The table lists the maximum gap near the Fermi level, maximum atomic spin moment and substitution energy of 14 tantalum-doped crystals. All values were calculated with PBEsol in VASP.

```json
[
  {"crystal": "ZrVF6", "crystal structure": "Fm-3m", "defect": "Ta-doped, cell of 32 atoms", "max. gap near the Fermi level (eV)": 0.395, "max. spin moment of an atom (μB)": 2.53, "substitution energy (eV)": 4.16},
  {"crystal": "ZrO2", "crystal structure": "P4_2/nmc", "defect": "Ta-doped, cell of 24 atoms", "max. gap near the Fermi level (eV)": 3.828, "max. spin moment of an atom (μB)": 0.53, "substitution energy (eV)": 3.39},
  {"crystal": "Zr3GeO8", "crystal structure": "I-42m", "defect": "Ta-doped, cell of 24 atoms", "max. gap near the Fermi level (eV)": 3.586, "max. spin moment of an atom (μB)": 0.47, "substitution energy (eV)": 3.33},
  {"crystal": "Hf3TiO8", "crystal structure": "I-42m", "defect": "Ta-doped, cell of 24 atoms", "max. gap near the Fermi level (eV)": 3.324, "max. spin moment of an atom (μB)": 0.39, "substitution energy (eV)": 3.02},
  {"crystal": "ZrHf2TiO8", "crystal structure": "P-42m", "defect": "Ta-doped, cell of 48 atoms", "max. gap near the Fermi level (eV)": 3.247, "max. spin moment of an atom (μB)": 0.41, "substitution energy (eV)": 2.96},
  {"crystal": "InP", "crystal structure": "zinc blende", "defect": "Ta-doped, cell of 32 atoms", "max. gap near the Fermi level (eV)": 0.911, "max. spin moment of an atom (μB)": 0.89, "substitution energy (eV)": 1.60},
  {"crystal": "MgTiO3", "crystal structure": "R3c", "defect": "Ta-doped, cell of 40 atoms", "max. gap near the Fermi level (eV)": 3.446, "max. spin moment of an atom (μB)": 0.16, "substitution energy (eV)": 1.51},
  {"crystal": "MgTi2CdO6", "crystal structure": "R3", "defect": "Ta-doped, cell of 40 atoms", "max. gap near the Fermi level (eV)": 3.178, "max. spin moment of an atom (μB)": 0.13, "substitution energy (eV)": 1.46},
  {"crystal": "ZrHfTi2O8", "crystal structure": "P2", "defect": "Ta-doped, cell of 24 atoms", "max. gap near the Fermi level (eV)": 3.001, "max. spin moment of an atom (μB)": 0.30, "substitution energy (eV)": 1.37},
  {"crystal": "MgGeAs2", "crystal structure": "I-42d", "defect": "Ta-doped, cell of 32 atoms", "max. gap near the Fermi level (eV)": 0.610, "max. spin moment of an atom (μB)": 0.41, "substitution energy (eV)": 1.07},
  {"crystal": "TiSiC2", "crystal structure": "P3m1", "defect": "Ta-doped, cell of 36 atoms", "max. gap near the Fermi level (eV)": 0.639, "max. spin moment of an atom (μB)": 0.11, "substitution energy (eV)": 0.35},
  {"crystal": "Ba2ZnWO6", "crystal structure": "Fm-3m", "defect": "Ta-doped, cell of 40 atoms", "max. gap near the Fermi level (eV)": 2.833, "max. spin moment of an atom (μB)": 0.07, "substitution energy (eV)": -0.22},
  {"crystal": "TiWO5", "crystal structure": "Cc", "defect": "Ta-doped, cell of 28 atoms", "max. gap near the Fermi level (eV)": 1.992, "max. spin moment of an atom (μB)": 0.19, "substitution energy (eV)": -0.61},
  {"crystal": "MgMoO4", "crystal structure": "P2/c", "defect": "Ta-doped, cell of 24 atoms", "max. gap near the Fermi level (eV)": 2.576, "max. spin moment of an atom (μB)": 0.14, "substitution energy (eV)": -0.63}
]
```

Of all entries, Ta-doped ZrVF6 had the largest maximum atomic spin moment, at 2.53 μB, and Ta-doped Ba2ZnWO6 the smallest, at 0.07 μB. Where the substitution energy was higher, the maximum atomic spin moment was mostly larger too. Ta-doped MgTiO3 and Ta-doped MgGeAs2 did not fit this. The substitution energy of Ta-doped MgTiO3 was higher (1.51 eV against 1.07 eV), but its maximum atomic spin moment, 0.16 μB, was smaller than the 0.41 μB of Ta-doped MgGeAs2. The energies listed are for neutral defects, taking the pure elements as the source and sink of exchanged atoms.